**Table of transverse speed of sound, density and shear modulus for crystals of space group I4/mmm**

The 8 crystals of space group I4/mmm in the table are listed with their transverse speed of sound, density and shear modulus. These were obtained from calculations with PET-MAD-S 1.6+D3(BJ) in UPET 0.3.1.

| crystal | transverse speed of sound (km/s) | density (g/cm³) | shear modulus (GPa) |
|---|---|---|---|
| Cs5Ca2As3 | 1.782 | 4.2 | 13.3 |
| Cs4RbCa2As3 | 1.794 | 4.0 | 13.0 |
| CsRb4Ca2As3 | 1.996 | 3.6 | 14.4 |
| Ca4CI4 | 2.291 | 4.4 | 22.8 |
| Ca4CBr4 | 2.689 | 3.7 | 27.0 |
| Sc4GaN5 | 5.753 | 4.9 | 162.2 |
| YSc4N5 | 5.779 | 4.7 | 158.3 |
| Sc4AlN5 | 6.437 | 4.3 | 179.5 |

In the table, Sc4AlN5 has the highest shear modulus, at 179.5 GPa, and Cs4RbCa2As3 has the lowest shear modulus, at 13.0 GPa. In most cases, a crystal whose shear modulus is higher also has a higher transverse speed of sound. Cs5Ca2As3 and Cs4RbCa2As3 run against this tendency. Cs5Ca2As3 has the higher shear modulus, 13.3 GPa against 13.0 GPa, but its transverse speed of sound, 1.782 km/s, is lower than the 1.794 km/s of Cs4RbCa2As3. For the 5 crystals that contain calcium, the shear modulus averages 18.1 GPa, compared with 166.7 GPa for all others.